Listed below are the density and bulk modulus of 14 crystals of space group Fm-3m, as calculated with PBE in VASP 6.6.1. Not all of the crystals here are known to be makeable, and calculations like these cannot show it. Some exist only on paper.

```
crystal	density (g/cm³)	bulk modulus (GPa)
K2SiF6	2.60	20.1
Li3In	3.05	24.8
Rb2KCrF6	3.46	35.8
Cs2CaZnBr6	4.10	23.3
Cs2TeI6	4.34	7.1
Cs2SnI6	4.35	7.0
Cs2CaHgF6	5.20	48.6
Rb2CdHgF6	5.22	52.5
Rb2TaNbO6	6.66	177.3
Sr2HfGeO6	6.85	166.9
ZrZn3	7.25	97.3
KLaHf2O6	7.45	169.3
TiSnPb2O6	8.48	158.7
FeCo3	8.59	196.2
```

Crystals with a higher bulk modulus mostly have a higher density as well, though the rule does not hold for every pair. Not every pair follows this. Li3In has a higher bulk modulus than Cs2SnI6, 24.8 GPa against 7.0 GPa, yet its density is lower: 3.05 g/cm³ against 4.35 g/cm³. Of the entries, 4 contain oxygen. Their mean density is 7.36 g/cm³, while the remaining crystals average 4.82 g/cm³.